This table holds calculated density of states near the Fermi level and net spin moment per atom for 11 crystals of three elements. The calculations were done in VASP 6.6.1 at the SCAN level. The crystal structures had been relaxed with PBE before these calculations. The mean atomic mass column needs no calculation, since it follows from the formula alone.

```
crystal,DOS within 0.2 eV of the Fermi level (states/eV per atom),net moment per atom (μB),mean atomic mass (u)
Cr2PI (Pmn2_1),0.55,0.0,65
MnCoB2 (P2_1/m),0.50,0.6,34
CrWN2 (P-6m2),0.62,0.5,66
DyPdBi (half-Heusler),2.56,1.6,159
FeCoB2 (I-4m2),0.29,0.5,34
KCoS2 (C2/c),0.80,0.0,41
SrCr2As2 (I4/mmm),0.59,0.0,68
Mn6AlSn (P-6m2),0.67,2.3,59
Fe6SnAs (P-6m2),0.55,2.0,66
Co3Ni3Cu2 (P4mm),0.67,0.9,60
TiCo4W (F-43m),0.79,1.1,78
```

KCoS2 and TiCo4W have nearly the same density of states near the Fermi level (0.80 states/eV per atom and 0.79 states/eV per atom) but clearly different net spin moment per atom (0.0 μB and 1.1 μB). Knowing the density of states near the Fermi level of a crystal in this table tells little about its net spin moment per atom. If we separate the 3 crystals that contain chromium from the rest, their mean net spin moment per atom is 0.2 μB, against 1.1 μB for the rest.